Point defects in crystals that contain magnesium: defect formation energy and gap between filled and empty levels

The table below lists the defect formation energy and gap between filled and empty levels of 14 point defects in crystals that contain magnesium, all calculated with PBE in SIESTA 5.4.2.

| crystal | crystal structure | defect | defect formation energy (eV) | gap between filled and empty levels (eV) |
|---|---|---|---|---|
| Mg2SiO4 | spinel | Si vacancy, cell of 55 atoms | 15.59 | 0.00 |
| Mg3ZnO4 | P-42m | Zn vacancy, −1% biaxial strain in the (001) plane, cell of 31 atoms | 6.30 | 0.00 |
| MgO | wurtzite | Mg vacancy, cell of 35 atoms | 8.52 | 0.00 |
| MgF2 | P4_2/mnm | Mg vacancy, +1.5% biaxial strain in the (001) plane, cell of 23 atoms | 12.80 | 0.00 |
| MgCu2SnTe4 | I-4 | Cu vacancy (site 1 of 2), cell of 31 atoms | 0.14 | 0.00 |
| MgGeN2 | R-3m | N vacancy, cell of 27 atoms | 3.43 | 0.00 |
| MgCdSn2O6 | Cm | Sn vacancy (site 2 of 2), cell of 29 atoms | 10.04 | 0.03 |
| MgHf2ZnO6 | R3 | Mg vacancy, cell of 39 atoms | 8.05 | 0.13 |
| MgSiP2 | I-42d | Si-on-P antisite, cell of 32 atoms | 2.17 | 0.43 |
| MgZn4O5 | R3m | O vacancy (site 2 of 5), cell of 29 atoms | 5.59 | 0.70 |
| MgZnTe2 | P3m1 | Te vacancy (next to 4 Zn), cell of 31 atoms | 3.09 | 1.10 |
| Mg3HgSe2S2 | Pmm2 | Se-on-Hg antisite, cell of 32 atoms | 2.13 | 1.23 |
| MgZn3O4 | I-42m | Mg-on-Zn antisite (site 1 of 2), cell of 32 atoms | -2.22 | 1.54 |
| MgZnO2 | R-3m | Mg-on-Zn antisite, cell of 28 atoms | -2.66 | 2.57 |

As a rule of thumb, the gap between filled and empty levels runs against the defect formation energy here. A crystal whose defect formation energy is higher mostly has a gap between filled and empty levels that is smaller. Compare the O vacancy in MgZn4O5 and the Cu vacancy in MgCu2SnTe4: the defect formation energy is higher for the O vacancy in MgZn4O5 (5.59 eV, against 0.14 eV), while the gap between filled and empty levels is larger (0.70 eV, against 0.00 eV). A further exception appears with the Sn vacancy in MgCdSn2O6 and the N vacancy in MgGeN2. The defect formation energy of the Sn vacancy in MgCdSn2O6 is higher, at 10.04 eV compared with 3.43 eV for the N vacancy in MgGeN2, but its gap between filled and empty levels, 0.03 eV, is larger than that of the N vacancy in MgGeN2, which is 0.00 eV. On average, the gap between filled and empty levels is 1.01 eV for the 6 crystals that contain zinc and 0.21 eV for the remaining ones. The defects are neutral, and the energies listed assume that atoms are exchanged with the pure elements.